The table below holds 10 crystals of space group C2. Its columns give the formation energy and maximum atomic spin moment. The values come from calculations with PBE+U in VASP. The mean atomic mass follows from the formula, not from the calculations.

```
crystal     formation energy (eV/atom)  mean atomic mass (u)  max. spin moment of an atom (μB)
La8Fe4O17                        −3.13                  55.4                               4.2
V4O3F9                           −2.96                  26.4                               1.5
Ba2LaCr3O9                       −2.74                  47.6                               2.8
Li2TiCo2O5                       −2.26                  26.0                               2.7
V4MnCoO12                        −2.23                  28.3                               4.6
CaFe2GeO6                        −2.22                  32.0                               4.3
Ca4Fe9O17                        −2.15                  31.2                               4.3
SrCr2Bi2O7                       −2.02                  60.1                               2.9
Na5FeGe2O8                       −2.02                  27.8                               4.2
ZnCr2Co3O8                       −1.61                  33.9                               2.7
```

- There is no clear tendency linking the maximum atomic spin moment to the formation energy here.
- The formation energy is highest for ZnCr2Co3O8 (−1.61 eV/atom). It is lowest for La8Fe4O17 (−3.13 eV/atom).
- The mean formation energy is −2.03 eV/atom for the 3 crystals that contain cobalt. It is −2.46 eV/atom for the others.